The mean nearest-neighbour distance, formation energy and band gap shown here for 6 crystals that contain oxygen are calculated values. VASP was used, with PBE as the method.

```
crystal           mean nearest-neighbour distance (Å)  formation energy (eV/atom)  band gap (eV)
NiAg2O4 (I4_1/a)                               1.9145                       -0.24           0.00
MgCuO2 (Pm)                                    1.9528                       -1.48           0.00
TiIrO4 (I-4m2)                                 1.9800                       -1.74           0.00
Mg3ZnCdO5 (Cm)                                 2.0107                       -2.06           1.56
NaTiAgWO6 (R3)                                 1.9754                       -2.08           1.73
Li2NbVO6 (R3)                                  1.8546                       -2.45           2.57
```

Crystals with a higher formation energy tend to have a smaller band gap.

It is known that PBE tends to give band gaps smaller than the measured values.